# Calculated effective hole mass and effective electron mass for crystals that contain oxygen

The table lists 9 crystals that contain oxygen. For each one it gives the effective hole mass and effective electron mass. All values were calculated with PBEsol in VASP 6.6.1.

| crystal | structure | hole mass (mₑ) | electron mass (mₑ) |
|---|---|---|---|
| NaLiMn2O4 | Pmm2 | 0.873 | 1.642 |
| PbAs2O6 | P-31m | 0.611 | 0.348 |
| ZnSnO3 | R3c | 2.201 | 0.186 |
| MgZrO3 | Pnma | 0.863 | 1.047 |
| TiSiO4 | Cmmm | 1.782 | 0.813 |
| SrSi2PbO6 | P4/mmm | 0.672 | 0.306 |
| Th4Se3SO4 | I4mm | 0.352 | 0.449 |
| CaHfAl2O6 | Pmma | 1.099 | 1.103 |
| Cs3RbO2 | Pn-3m | 1.972 | 0.332 |

Effective electron mass and effective hole mass seem unrelated in this set of crystals. Neither follows the other in a clear way. NaLiMn2O4 has the largest effective electron mass in the table, with 1.642 mₑ. ZnSnO3 has the smallest effective electron mass, with 0.186 mₑ.